## Electron affinity and band gap of sheets that contain sulfur, calculated

Scope: 6 sheets that contain sulfur. Quantities: electron affinity and band gap. All were calculated with LDA in ABINIT. The crystal structures were relaxed beforehand with r2SCAN+D3(BJ).

```
crystal          form  electron affinity (eV)  band gap (eV)
W3MoS8   single layer                     4.3          1.764
WSeS     single layer                     3.9          1.688
SiS2     single layer                     4.2          1.531
SnS2         2 layers                     5.5          1.392
WS2          4 layers                     4.3          1.084
ZrS2         4 layers                     5.6          0.923
```

The electron affinity of ZrS2 is the largest in the set (5.6 eV). The electron affinity of WSeS is the smallest (3.9 eV). In most cases, a larger electron affinity goes with a smaller band gap. The trend fails for W3MoS8 and SiS2. Of the two, W3MoS8 has the larger electron affinity, at 4.3 eV against 4.2 eV. Yet its band gap of 1.764 eV is larger than the 1.531 eV of SiS2.